The table below lists the work function and density of states near the Fermi level of 7 films that contain silicon, all of which were calculated with r2SCAN+rVV10 in VASP 6.6.1. All calculations start from structures that had previously been relaxed with r2SCAN.

```
crystal          crystal structure    film  work function (eV)  DOS within 0.2 eV of the Fermi level (states/eV per atom)
MoSiC2(11-20)                 P3m1   6.2 Å               4.647                                                      0.284
NiSi(001)                     Pnma  13.8 Å               4.574                                                      0.377
WSi2(110)                   I4/mmm   9.1 Å               4.403                                                      0.429
CoSi2(111)                fluorite  12.3 Å               5.209                                                      0.496
TiNbSi2Ge2(100)                 C2   8.5 Å               4.338                                                      0.497
CrMoSi2(001)                  P2_1   4.7 Å               4.130                                                      0.794
LaOs2Si2(100)               I4/mmm   8.4 Å               4.320                                                      0.825
```

- Looking across the table, the density of states near the Fermi level and the work function mostly move in opposite directions, so that a higher density of states near the Fermi level usually comes with a smaller work function.
- The comparison between CoSi2(111) and NiSi(001) runs the other way. Although the density of states near the Fermi level of CoSi2(111) is higher, at 0.496 states/eV per atom against 0.377 states/eV per atom, its work function is larger, at 5.209 eV against 4.574 eV.
- The largest work function in the table belongs to CoSi2(111) (5.209 eV), and the smallest to CrMoSi2(001) (4.130 eV).